**A look at density of states near the Fermi level and mean nearest-neighbour distance in crystals of four elements**

What follows are the calculated density of states near the Fermi level and mean nearest-neighbour distance of 13 crystals of four elements. The method was PBEsol, and the program was VASP 6.6.1. The mean atomic mass needs no simulation. Each formula determines it.

| crystal | DOS within 0.2 eV of the Fermi level (states/eV per atom) | mean atomic mass (u) | mean nearest-neighbour distance (Å) |
|---|---|---|---|
| KNdMgHg (F-43m) | 2.432 | 102.06 | 3.4130 |
| NbAlNiRu (P4mm) | 0.865 | 69.91 | 2.5633 |
| V3InCu3Pd (P4mm) | 0.798 | 70.59 | 2.5884 |
| TiTaNb2Cu4 (P4mm) | 0.796 | 83.60 | 2.6094 |
| BaNbFe2O6 (R3) | 0.738 | 43.79 | 2.0208 |
| Zr2Si3Ge3C2 (R3m) | 0.558 | 50.86 | 2.1719 |
| La2NiPdSi4 (Amm2) | 0.426 | 69.41 | 2.5428 |
| Co3NiSi2Ge2 (Pm) | 0.390 | 54.62 | 2.2801 |
| Hf2Nb3C2N3 (C2/m) | 0.369 | 70.17 | 2.1814 |
| SrTiNi2As2 (R3m) | 0.348 | 67.12 | 2.4295 |
| Y2CuAuSb4 (P-4m2) | 0.299 | 115.67 | 2.9198 |
| BaCaIN (Pmm2) | 0.116 | 79.58 | 2.5758 |
| InSb3Se2O4 (Amm2) | 0.086 | 70.20 | 2.3403 |

In most cases, the crystals with the larger mean nearest-neighbour distance also show the higher mean atomic mass. Compare SrTiNi2As2 with Hf2Nb3C2N3. The mean nearest-neighbour distance is 2.4295 Å for SrTiNi2As2 and 2.1814 Å for Hf2Nb3C2N3. The mean atomic mass is 67.12 u for SrTiNi2As2 and 70.17 u for Hf2Nb3C2N3. So SrTiNi2As2 has the larger mean nearest-neighbour distance but the lower mean atomic mass. At the top of the mean nearest-neighbour distance scale sits KNdMgHg, with 3.4130 Å. At the bottom sits BaNbFe2O6, with 2.0208 Å.